All values in the table come from PET-OMat-S calculations in UPET 0.3.1, and they cover the elastic constant C44, elastic constant C11 and Young's modulus of 14 crystals of space group R3m that contain antimony. Calculations of this kind don't show whether all of these crystals can actually be made, and some of them exist only on paper.

| crystal | C44 (GPa) | C11 (GPa) | Young's modulus (GPa) |
|---|---|---|---|
| In5Bi2Sb3 | 11.3 | 55.7 | 35.52 |
| Al3Ga2Sb4P | 27.2 | 95.7 | 75.99 |
| Al2B3Sb5 | 30.2 | 110.3 | 92.35 |
| AlGaIn3Sb5 | 17.1 | 68.0 | 49.91 |
| Ga5Sb3AsP | 27.8 | 96.2 | 77.14 |
| Al4InSb2As3 | 27.2 | 99.2 | 76.87 |
| GaIn2AuSb4 | 9.0 | 61.1 | 31.80 |
| AgSbS2 | 4.1 | 70.5 | 28.23 |
| HfFe2MoSb2 | 78.4 | 233.1 | 180.40 |
| Ga5Bi2Sb3 | 21.2 | 74.1 | 59.27 |
| ZnAlSbTe | 23.1 | 83.2 | 64.61 |
| Al7Sb2As2P3 | 31.9 | 114.9 | 91.03 |
| Al5SbAs3P | 33.2 | 117.5 | 93.57 |
| AlGa4Sb3P2 | 28.5 | 97.7 | 78.65 |

HfFe2MoSb2 has the highest elastic constant C44 in the table, at 78.4 GPa, and AgSbS2 the lowest, at 4.1 GPa. There is a tendency for a higher Young's modulus to come with a higher elastic constant C44. Al2B3Sb5 doesn't follow this. Its Young's modulus is higher than that of Al7Sb2As2P3 (92.35 GPa against 91.03 GPa), yet its elastic constant C44, 30.2 GPa, is lower than the 31.9 GPa of Al7Sb2As2P3.